**A table of maximum gap near the Fermi level and maximum atomic spin moment for point defects in crystals that contain carbon**

Each row is one of 8 point defects in crystals that contain carbon, and the columns give its maximum gap near the Fermi level and maximum atomic spin moment as calculated with PBEsol using CP2K. Before these calculations, the structures had been relaxed with a different method, r2SCAN.

| crystal | crystal structure | defect | max. gap near the Fermi level (eV) | max. spin moment of an atom (μB) |
|---|---|---|---|---|
| Cs2PdC2 | P-3m1 | Ga-doped, cell of 30 atoms | 0.9 | 0.432 |
| SiC | P6_3mc | Co interstitial, cell of 73 atoms | 0.9 | 0.646 |
| CsAgC2 | P4_2/mmc | As-doped, cell of 32 atoms | 1.8 | 0.508 |
| AgCNO | R3m | N vacancy, cell of 31 atoms | 1.9 | 0.362 |
| MgCN2 | R-3m | In-doped, cell of 64 atoms | 2.2 | 0.585 |
| CO2 | P4_12_12 | Li interstitial, cell of 25 atoms | 2.8 | 0.401 |
| CuBC4N4 | P-43m | Cd-doped, cell of 40 atoms | 3.0 | 0.093 |
| CaCO3 | R-3c | Ca vacancy, cell of 39 atoms | 5.0 | 0.175 |

As a rule, the larger the maximum gap near the Fermi level, the smaller the maximum atomic spin moment, though not without exceptions. One pair that goes against it is In-doped MgCN2 (maximum gap near the Fermi level 2.2 eV, maximum atomic spin moment 0.585 μB) and Ga-doped Cs2PdC2 (maximum gap near the Fermi level 0.9 eV, maximum atomic spin moment 0.432 μB). In-doped MgCN2 has the larger maximum gap near the Fermi level, yet its maximum atomic spin moment is larger. The 3 crystals that contain oxygen have a mean maximum gap near the Fermi level of 3.2 eV, the others one of 1.8 eV.